Point defects in crystals that contain sulfur: calculated change in volume per atom and distance to the site's neighbours

For 9 point defects in crystals that contain sulfur, the change in volume per atom and distance to the site's neighbours were calculated with rev-vdW-DF2 in VASP. The values are collected in the following table.

| crystal | crystal structure | defect | change in volume (%) | mean distance to neighbours (Å) |
|---|---|---|---|---|
| ZrSnSe3S | P3m1 | 8.33% Sb, +2.4% biaxial strain in the (0001) plane | -1.709 | 3.002 |
| ZnIn2S4 | R3m | 6.25% Sb | 1.901 | 2.929 |
| Ge2SeS | P2_1/m | 12.5% Sb | 0.756 | 2.751 |
| ZrTiSeS3 | P3m1 | Cl-doped, cell of 24 atoms | -0.213 | 2.639 |
| WMoTe3S | P3m1 | Ta-doped, cell of 24 atoms | 0.941 | 2.628 |
| TaMoSe2S2 | P-6m2 | Nb-doped, cell of 24 atoms | 0.012 | 2.479 |
| TiMo3S8 | P-6m2 | 16.7% Nb | 0.998 | 2.455 |
| WMoS4 | Pmmn | 12.5% Al | 0.290 | 2.416 |
| Ga2SeS | P-6m2 | 25% P | 0.053 | 2.292 |

The values in the table reveal no clear connection between change in volume per atom and distance to the site's neighbours. Of the crystals in the table, 5 contain selenium. Their mean change in volume per atom is -0.220 %, against 1.032 % for the others. Among these crystals, ZnIn2S4 with 6.25% Sb has the largest change in volume per atom, at 1.901 %, and ZrSnSe3S with 8.33% Sb the smallest, at -1.709 %.